Here are volume per atom and heat capacity at 300 K for 15 crystals with the half-Heusler structure. The calculations used PET-OMAD-S and were carried out in UPET.

```json
[
  {"crystal": "KNaSe", "volume per atom (Å³)": 31.698, "isobaric heat capacity at 300 K (J/(K·mol of atoms))": 25.5},
  {"crystal": "MgCuBi", "volume per atom (Å³)": 21.169, "isobaric heat capacity at 300 K (J/(K·mol of atoms))": 24.9},
  {"crystal": "MgAuSb", "volume per atom (Å³)": 22.385, "isobaric heat capacity at 300 K (J/(K·mol of atoms))": 24.8},
  {"crystal": "HfPdPb", "volume per atom (Å³)": 21.502, "isobaric heat capacity at 300 K (J/(K·mol of atoms))": 24.6},
  {"crystal": "YNiBi", "volume per atom (Å³)": 21.754, "isobaric heat capacity at 300 K (J/(K·mol of atoms))": 24.5},
  {"crystal": "HfNiSn", "volume per atom (Å³)": 18.386, "isobaric heat capacity at 300 K (J/(K·mol of atoms))": 23.9},
  {"crystal": "ZrNiSn", "volume per atom (Å³)": 18.619, "isobaric heat capacity at 300 K (J/(K·mol of atoms))": 23.8},
  {"crystal": "NbFeBi", "volume per atom (Å³)": 18.062, "isobaric heat capacity at 300 K (J/(K·mol of atoms))": 23.7},
  {"crystal": "LiMgSb", "volume per atom (Å³)": 23.886, "isobaric heat capacity at 300 K (J/(K·mol of atoms))": 23.4},
  {"crystal": "NbFeSb", "volume per atom (Å³)": 17.048, "isobaric heat capacity at 300 K (J/(K·mol of atoms))": 23.4},
  {"crystal": "TiNiSn", "volume per atom (Å³)": 16.854, "isobaric heat capacity at 300 K (J/(K·mol of atoms))": 23.3},
  {"crystal": "ScAuSi", "volume per atom (Å³)": 19.107, "isobaric heat capacity at 300 K (J/(K·mol of atoms))": 23.1},
  {"crystal": "LiMgAs", "volume per atom (Å³)": 19.402, "isobaric heat capacity at 300 K (J/(K·mol of atoms))": 22.8},
  {"crystal": "PtIrSi", "volume per atom (Å³)": 14.741, "isobaric heat capacity at 300 K (J/(K·mol of atoms))": 22.8},
  {"crystal": "HfNiSi", "volume per atom (Å³)": 15.676, "isobaric heat capacity at 300 K (J/(K·mol of atoms))": 22.7}
]
```

Where the volume per atom is larger, the heat capacity at 300 K is usually higher too. LiMgSb and MgCuBi run against this tendency. The volume per atom of LiMgSb is larger, at 23.886 Å³ against 21.169 Å³. Yet its heat capacity at 300 K is lower, at 23.4 J/(K·mol of atoms) against 24.9 J/(K·mol of atoms). The volume per atom ranges from 14.741 Å³ for PtIrSi to 31.698 Å³ for KNaSe.